# Computed density and volume per atom for a set of crystals that contain hydrogen

The following table gives calculated values for the density and volume per atom of 17 crystals that contain hydrogen. The calculations were carried out in the unnamed plane-wave code with r2SCAN+rVV10. Only the mean atomic mass is not a calculated quantity here, as it follows from the formula.

```
crystal,structure,density (g/cm³),volume per atom (Å³),mean atomic mass (u)
ScAlH6,P4/mmm,2.54,6.38,10
GeSnH6,P4/mmm,5.07,8.08,25
ScTlH6,Pm-3,6.52,8.13,32
GeSnH6,R-3m,4.35,9.42,25
MgH2,rutile,1.46,9.98,9
CsAsH4,P4/mmm,4.33,13.55,35
NaH,rock salt,1.46,13.64,12
SnH2,rutile,4.89,13.66,40
BaTeH6,R-3,4.05,13.88,34
SnH2,I4_1/amd,4.24,15.76,40
InSbH6,Amm2,3.06,16.46,30
BaH2,P-3m1,4.56,16.90,46
Li2TlH3,R-3m,3.24,18.88,37
BaAlSiH,P3m1,3.83,20.97,48
BaTeH6,Fm-3m,2.41,23.31,34
CsH,CsCl type,4.18,26.63,67
CsH,rock salt,3.58,31.08,67
```

Among these crystals, the volume per atom is largest for CsH (rock salt) and smallest for ScAlH6, with values of 31.08 Å³ and 6.38 Å³ respectively. When we compare mean atomic mass and volume per atom, we find that the two tend to rise together: a higher mean atomic mass mostly goes with a larger volume per atom.

The trend does not hold for ScTlH6 and NaH. Although the mean atomic mass of ScTlH6 is higher (32 u compared with 12 u), its volume per atom of 8.13 Å³ is smaller than the 13.64 Å³ of NaH. Averaged over the 3 crystals that contain caesium, the volume per atom comes to 23.75 Å³, compared with 13.96 Å³ for the others.